Listed below are gap between filled and empty levels and maximum shift of a host atom of 10 point defects in crystals that contain lanthanum. Every value was calculated with r2SCAN using the unnamed plane-wave code.

```
crystal    crystal structure                                       defect  gap between filled and empty levels (eV)  max. shift of a host atom (Å)
NaLaSeO                  R3m            Cu interstitial, cell of 29 atoms                                      0.00                          0.443
LaYNb2O8                  C2            Nb interstitial, cell of 25 atoms                                      0.49                          0.294
CaLa2S4                I-42d                  S vacancy, cell of 27 atoms                                      0.27                          0.165
LaYO3                    R32           La-on-Y antisite, cell of 40 atoms                                      4.41                          0.165
NaLaZr2O6               Imm2          La-on-Na antisite, cell of 40 atoms                                      0.00                          0.156
LaBi2ClO4             P4/mmm            Cl interstitial, cell of 33 atoms                                      0.00                          0.155
Ba2LaNbO6               I4/m          Ba-on-La antisite, cell of 40 atoms                                      0.00                          0.144
LaNiBi          half-Heusler          Ni-on-Bi antisite, cell of 24 atoms                                      0.00                          0.126
LaYAl2O6                Imm2           Y-on-La antisite, cell of 60 atoms                                      4.72                          0.119
La4BiSb3               Pm-3m  La vacancy (next to 6 Sb), cell of 31 atoms                                      0.00                          0.054
```

The gap between filled and empty levels does not follow the maximum shift of a host atom in any clear way across these crystals.